The table below lists the density, volume per atom and formation energy of 9 crystals that contain tungsten. I calculate all values with rev-vdW-DF2 in VASP.

| crystal | structure | density (g/cm³) | volume per atom (Å³) | formation energy (eV/atom) |
|---|---|---|---|---|
| W2MoSnS8 | P-6m2 | 6.1 | 18.97 | -0.715 |
| NbW2MoS8 | P3m1 | 6.2 | 18.22 | -1.036 |
| W2Sn2Te7Se | Pm | 7.6 | 28.86 | -0.018 |
| Hf2WTe3S3 | Cm | 7.9 | 23.75 | -0.884 |
| HfWTe4 | P2/m | 8.9 | 27.04 | -0.298 |
| TaWTe2Se2 | P3m1 | 9.1 | 23.68 | -0.416 |
| WAsBr | P-6m2 | 9.4 | 19.84 | 0.152 |
| ReWTe4 | P2_1/m | 9.5 | 25.73 | -0.011 |
| Re2W2Te7Se | P3m1 | 9.6 | 24.80 | 0.044 |

As a rule, though not a strict one, a crystal with a higher density also has a higher formation energy. Compare TaWTe2Se2 with W2Sn2Te7Se. The density is 9.1 g/cm³ for TaWTe2Se2 and 7.6 g/cm³ for W2Sn2Te7Se. The formation energy is -0.416 eV/atom and -0.018 eV/atom. So TaWTe2Se2 has the higher density and yet the lower formation energy. Of all the crystals here, Re2W2Te7Se comes out with the highest density (9.6 g/cm³), while W2MoSnS8 has the lowest (6.1 g/cm³). The mean density is 6.7 g/cm³ among the crystals that contain sulfur (there are 3) and 9.0 g/cm³ among the others.